# Calculated mean nearest-neighbour distance, maximum zone-centre phonon frequency without LO shift and density for crystals of two elements

Values of mean nearest-neighbour distance, maximum zone-centre phonon frequency without LO shift and density were calculated for 10 crystals of two elements using LDA in the unnamed plane-wave code and are tabulated here.

```json
[
  {"crystal": "VSi", "structure": "rock salt", "mean nearest-neighbour distance (Å)": 2.395, "max. phonon at Γ, no LO shift (cm⁻¹)": 423.5, "density (g/cm³)": 4.77},
  {"crystal": "Mo2C", "structure": "Pbcn", "mean nearest-neighbour distance (Å)": 2.075, "max. phonon at Γ, no LO shift (cm⁻¹)": 723.4, "density (g/cm³)": 9.40},
  {"crystal": "Hf2Ni", "structure": "antifluorite", "mean nearest-neighbour distance (Å)": 2.626, "max. phonon at Γ, no LO shift (cm⁻¹)": 192.4, "density (g/cm³)": 12.38},
  {"crystal": "HfC", "structure": "rock salt", "mean nearest-neighbour distance (Å)": 2.286, "max. phonon at Γ, no LO shift (cm⁻¹)": 460.9, "density (g/cm³)": 13.24},
  {"crystal": "Nb3Sb", "structure": "Pm-3n", "mean nearest-neighbour distance (Å)": 2.678, "max. phonon at Γ, no LO shift (cm⁻¹)": 248.7, "density (g/cm³)": 9.45},
  {"crystal": "YbO", "structure": "rock salt", "mean nearest-neighbour distance (Å)": 2.332, "max. phonon at Γ, no LO shift (cm⁻¹)": 326.9, "density (g/cm³)": 12.38},
  {"crystal": "FeAs", "structure": "zinc blende", "mean nearest-neighbour distance (Å)": 2.216, "max. phonon at Γ, no LO shift (cm⁻¹)": 345.9, "density (g/cm³)": 6.48},
  {"crystal": "TiO2", "structure": "P3_121", "mean nearest-neighbour distance (Å)": 1.792, "max. phonon at Γ, no LO shift (cm⁻¹)": 997.8, "density (g/cm³)": 2.31},
  {"crystal": "WC", "structure": "WC type", "mean nearest-neighbour distance (Å)": 2.179, "max. phonon at Γ, no LO shift (cm⁻¹)": 630.9, "density (g/cm³)": 16.06},
  {"crystal": "FeP", "structure": "zinc blende", "mean nearest-neighbour distance (Å)": 2.108, "max. phonon at Γ, no LO shift (cm⁻¹)": 472.9, "density (g/cm³)": 5.00}
]
```

Ranked by mean nearest-neighbour distance, the crystals largely fall in the reverse order in maximum zone-centre phonon frequency without LO shift, but the match is not exact. One exception is VSi compared with YbO. Its mean nearest-neighbour distance of 2.395 Å exceeds the 2.332 Å of YbO, while its maximum zone-centre phonon frequency without LO shift of 423.5 cm⁻¹ is higher than the 326.9 cm⁻¹ of YbO. The largest and smallest values of mean nearest-neighbour distance are found for Nb3Sb (2.678 Å) and TiO2 (1.792 Å) respectively.